Maximum shift of a host atom and outward shift of the neighbours of point defects in crystals that contain selenium

The table below lists maximum shift of a host atom and outward shift of the neighbours for 9 point defects in crystals that contain selenium. All values are calculated, using PET-OMat-S in UPET.

```
crystal	crystal structure	defect	max. shift of a host atom (Å)	mean outward shift of neighbours (Å)
Sc2GeTe3Se	Imm2	Se vacancy, cell of 34 atoms	0.85	0.154
Zn2SeS	P3m1	S vacancy (site 1 of 3), cell of 47 atoms	0.79	-0.206
ZrHfTaSe6	–	Se vacancy (next to 2 Ta and 1 Zr), sheet, cell of 26 atoms	0.49	0.385
Ga2SeS	–	S vacancy, sheet, cell of 31 atoms	0.44	-0.241
Hg2SeS	P3m1	Hg vacancy (next to 3 S and 1 Se), cell of 35 atoms	0.26	-0.108
Ge3TeSeS	Cm	Te-on-S antisite, −1.5% biaxial strain in the (11-20) plane, cell of 24 atoms	0.20	0.198
Zn6SeS5	P3m1	Zn vacancy (site 2 of 6), cell of 35 atoms	0.17	-0.148
As2Se3	–	Se-on-As antisite (6-fold site), sheet, cell of 30 atoms	0.07	-0.023
Sn3Se2S4	–	Se-on-S antisite (site 3 of 4), sheet, cell of 27 atoms	0.03	0.006
```

For outward shift of the neighbours, the Se vacancy in ZrHfTaSe6 is at the top with 0.385 Å. The S vacancy in Ga2SeS is at the bottom with -0.241 Å. I looked for a relation between outward shift of the neighbours and maximum shift of a host atom. In this table there isn't a clear one. I split the table. The 6 crystals that contain sulfur average -0.083 Å in outward shift of the neighbours. The remaining ones average 0.172 Å.